The table lists the ionisation energy, mean nearest-neighbour distance and minimum direct gap of 15 films with (11-20) faces, calculated with r2SCAN in the unnamed code.

```
crystal            crystal structure                     film  ionisation energy (eV)  mean nearest-neighbour distance (Å)  minimum direct gap (eV)
GaCdSbSe(11-20)                  R3m                   19.4 Å                   5.114                               2.5502                    1.049
Zn4SeS3(11-20)                  P3m1                    9.6 Å                   6.199                               2.3030                    2.875
AlGaO3(11-20)                    R-3                    4.9 Å                   7.037                               1.8264                    2.758
BaNiF6(11-20)                   R-3m                    7.3 Å                   9.078                               1.8951                    2.261
CuScO2(11-20)                      –  10 Å, Sc at the surface                   4.293                               1.8666                    2.600
ScZnAlO4(11-20)                  R3m                    4.8 Å                   5.927                               1.8662                    3.492
InP(11-20)                  wurtzite                    8.4 Å                   5.612                               2.5181                    1.862
LiCuS(11-20)                P6_3/mmc                    9.7 Å                   5.638                               2.2934                    2.716
MgZn2P2(11-20)                 P-3m1                    5.9 Å                   5.093                               2.4340                    1.077
Li4CuAuSb2(11-20)                R3m                   11.3 Å                   3.592                               2.6394                    0.324
CsCd4P3(11-20)                  R-3m                   10.9 Å                   4.092                               2.7059                    0.502
AlInBiAs(11-20)                  R3m                    6.7 Å                   4.864                               2.5667                    0.664
ZnSe(11-20)                 wurtzite                    4.0 Å                   6.274                               2.3683                    3.245
ScInS2(11-20)               P6_3/mmc                    5.5 Å                   4.476                               2.5800                    1.273
SnPbTeS(11-20)                   R3m                    6.6 Å                   4.515                               2.7171                    0.770
```

The largest mean nearest-neighbour distance in the table belongs to SnPbTeS(11-20) (2.7171 Å), the smallest to AlGaO3(11-20) (1.8264 Å). The mean nearest-neighbour distance and the minimum direct gap broadly move in opposite directions across the table. An exception is ZnSe(11-20). With a larger mean nearest-neighbour distance than CuScO2(11-20) (2.3683 Å and 1.8666 Å), it has the larger minimum direct gap (3.245 eV and 2.600 eV).